Computed values of degree of spin polarisation near the Fermi level, density of states near the Fermi level and formation energy for crystals of space group P4/mmm

Calculations with PBEsol in GPAW yield the degree of spin polarisation near the Fermi level, density of states near the Fermi level and formation energy of 15 crystals of space group P4/mmm, which the table collects.

| crystal | degree of spin polarisation (%) | DOS within 0.2 eV of the Fermi level (states/eV per atom) | formation energy (eV/atom) |
|---|---|---|---|
| FeNi5PdRe | 33 | 1.34 | 0.0289 |
| FeCoNi5Pd | 77 | 1.31 | -0.0002 |
| MnCoPt6 | 23 | 1.20 | -0.1532 |
| MnFeMo2 | 18 | 1.16 | 0.1523 |
| Fe5CoCuPt | 41 | 0.89 | 0.0284 |
| FeNi6Sb | 49 | 0.73 | -0.1173 |
| LaMnAg2 | 19 | 0.72 | 0.1203 |
| Li2TiAu | 2 | 0.72 | 0.0213 |
| Ta2MnFe | 58 | 0.66 | -0.2205 |
| La2TiFeO6 | 59 | 0.39 | -2.8880 |
| TaFeSn2O6 | 55 | 0.33 | -1.7085 |
| TaRuPb2O6 | 37 | 0.31 | -1.6546 |
| Ca2NbFeO6 | 56 | 0.29 | -2.5368 |
| Sr2VFeO6 | 33 | 0.27 | -2.4672 |
| Y2NiSnO6 | 15 | 0.20 | -2.1117 |

No crystal here exceeds MnFeMo2 in formation energy, and none falls below La2TiFeO6. In most cases, where the density of states near the Fermi level is higher, the formation energy is higher too. MnCoPt6 and LaMnAg2 depart from this pattern. The density of states near the Fermi level is higher for MnCoPt6 (1.20 states/eV per atom) than for LaMnAg2 (0.72 states/eV per atom), yet the formation energy of MnCoPt6, at -0.1532 eV/atom, is lower than the 0.1203 eV/atom found for LaMnAg2. The comparison of La2TiFeO6 with Y2NiSnO6 gives one more exception. The density of states near the Fermi level is higher for La2TiFeO6 (0.39 states/eV per atom) than for Y2NiSnO6 (0.20 states/eV per atom), whereas La2TiFeO6's formation energy of -2.8880 eV/atom is lower than the -2.1117 eV/atom found for Y2NiSnO6. Averaged over the 6 crystals that contain oxygen, the formation energy is -2.2278 eV/atom. Over the remaining crystals it is -0.0156 eV/atom.